The table lists the shear modulus, Poisson's ratio, minimum direct gap and bulk modulus of 8 crystals that contain selenium, calculated with PBEsol in the unnamed plane-wave code.

| crystal | structure | shear modulus (GPa) | Poisson's ratio | minimum direct gap (eV) | bulk modulus (GPa) |
|---|---|---|---|---|---|
| Th2SeN2 | I4/mmm | 28.32 | 0.35 | 1.8 | 87.50 |
| LiAlCo4Se8 | F-43m | 35.90 | 0.31 | 0.4 | 84.46 |
| CdCu2SiTe3Se | Cm | 23.52 | 0.32 | 0.3 | 59.00 |
| ZrSe2 | P2_1/c | 28.12 | 0.26 | 0.5 | 49.54 |
| Cd2TeSe | P3m1 | 14.00 | 0.36 | 0.2 | 45.47 |
| Bi4SeS5 | P2_1/m | 18.23 | 0.29 | 1.1 | 37.59 |
| NaBiSe2 | R-3m | 22.10 | 0.25 | 1.2 | 37.52 |
| Al4SeS3 | Pm | 15.11 | 0.29 | 1.8 | 31.12 |

On the whole, the shear modulus is higher where the bulk modulus is higher. Against this tendency, Cd2TeSe has a higher bulk modulus than NaBiSe2 (45.47 GPa against 37.52 GPa) and still a lower shear modulus (14.00 GPa against 22.10 GPa). Looking at the bulk modulus column, the highest value belongs to Th2SeN2 (87.50 GPa) and the lowest to Al4SeS3 (31.12 GPa).